### Calculated maximum atomic spin moment and density of states near the Fermi level for point defects in crystals that contain chromium

This table covers 9 point defects in crystals that contain chromium. Its columns hold the maximum atomic spin moment and density of states near the Fermi level, which we obtain from PBEsol calculations in GPAW.

```
crystal   crystal structure                        defect  max. spin moment of an atom (μB)  DOS within 0.4 eV of the Fermi level (states/eV per atom)
Cr2CuSe4             spinel    Ga-doped, cell of 28 atoms                             2.675                                                      0.288
CrCuSe2                 R3m                      14.3% Co                             2.794                                                      0.355
LaCrGe3            P6_3/mmc                         25% W                             1.561                                                      0.430
MnCrO4                 Cmmm  Cr vacancy, cell of 23 atoms                             2.224                                                      0.420
CrTe              NiAs type                       16.7% I                             3.203                                                      0.673
CrCS                 Pmn2_1  Cr vacancy, cell of 23 atoms                             0.364                                                      0.557
Ti2CrN3               P-3m1     W-doped, cell of 24 atoms                             1.775                                                      0.482
Cr3NiSb4              P-3m1                      6.25% As                             2.555                                                      0.691
Nb2Cr2CN               P4mm    Fe-doped, cell of 24 atoms                             1.155                                                      0.507
```

The maximum atomic spin moment ranges from 0.364 μB for the Cr vacancy in CrCS to 3.203 μB for CrTe with 16.7% I. The maximum atomic spin moment does not follow the density of states near the Fermi level in any clear way across these crystals.